### Calculated outward shift of the neighbours and defect formation energy of platinum vacancies in crystals that contain silicon

For this exercise we take 11 platinum vacancies in crystals that contain silicon and tabulate their outward shift of the neighbours and defect formation energy. Every value was calculated with MACE-MPA-0, using MACE.

```
crystal,crystal structure,defect,mean outward shift of neighbours (Å),defect formation energy (eV)
CoNiPtSi3,R3m,"Pt vacancy, cell of 23 atoms",-0.051,1.8
ZrPtSi2,Pmn2_1,"Pt vacancy, cell of 31 atoms",-0.051,1.7
Ni6Pt2Si3Ge,Pm,"Pt vacancy (next to 7 Ni, 1 Pt and 5 Si), cell of 23 atoms",-0.059,1.3
Ti2NiPtSi2,Pmn2_1,"Pt vacancy, cell of 23 atoms",-0.068,2.7
HfPtSi2,Pmn2_1,"Pt vacancy, cell of 31 atoms",-0.053,1.7
NiPtSi2,Pm,"Pt vacancy (site 3 of 3), cell of 23 atoms",-0.079,1.9
NiPtSi,I-4m2,"Pt vacancy, cell of 23 atoms",-0.083,2.4
CoNiPtSi6,P3m1,"Pt vacancy, cell of 35 atoms",-0.268,2.6
Pt2MoSi3,Pmc2_1,"Pt vacancy (5-fold site), cell of 23 atoms",-0.119,2.1
Pt2Si3,P6_3/mmc,"Pt vacancy, cell of 39 atoms",-0.112,2.7
NiPt3Si4,I4mm,"Pt vacancy (6-fold site), cell of 31 atoms",-0.071,2.0
```

The defect formation energy and the outward shift of the neighbours broadly move in opposite directions: the crystals with a higher defect formation energy are, for the most part, those with a smaller outward shift of the neighbours. This does not hold for every pair. Although the defect formation energy of the Pt vacancy in Ti2NiPtSi2 (2.7 eV) is higher than that of the Pt vacancy in Pt2MoSi3 (2.1 eV), the outward shift of the neighbours of the Pt vacancy in Ti2NiPtSi2 is larger: -0.068 Å against -0.119 Å. Likewise, the Pt vacancy in CoNiPtSi3 has a higher defect formation energy than the Pt vacancy in Ni6Pt2Si3Ge (1.8 eV and 1.3 eV respectively), while its outward shift of the neighbours is larger (-0.051 Å and -0.059 Å). Each defect is neutral, and its energy is given for atoms exchanged with the pure elements.